Table of density and volume per atom for crystals of space group F-43m that contain chlorine

This entry records density and volume per atom of 6 crystals of space group F-43m that contain chlorine. The values were calculated with WC, using SIESTA. Unlike the other columns, the mean atomic mass followed directly from the formula.

| crystal | density (g/cm³) | volume per atom (Å³) | mean atomic mass (u) |
|---|---|---|---|
| Cs2KGaCl6 | 3.0 | 32.8 | 59 |
| CsRbSCl6 | 3.1 | 27.6 | 51 |
| KNaWCl6 | 3.5 | 24.3 | 51 |
| KLiWCl6 | 3.4 | 23.9 | 49 |
| KAgWCl6 | 4.3 | 23.4 | 60 |
| KCuWCl6 | 4.0 | 23.1 | 55 |

In most pairs of crystals, the one with the higher density had the smaller volume per atom. Against this tendency, KNaWCl6 had a higher density than KLiWCl6 (3.5 g/cm³ and 3.4 g/cm³) but a larger volume per atom (24.3 Å³ and 23.9 Å³). Mean atomic mass (u) divided by volume per atom (Å³), times 1.6605, gave the density in g/cm³.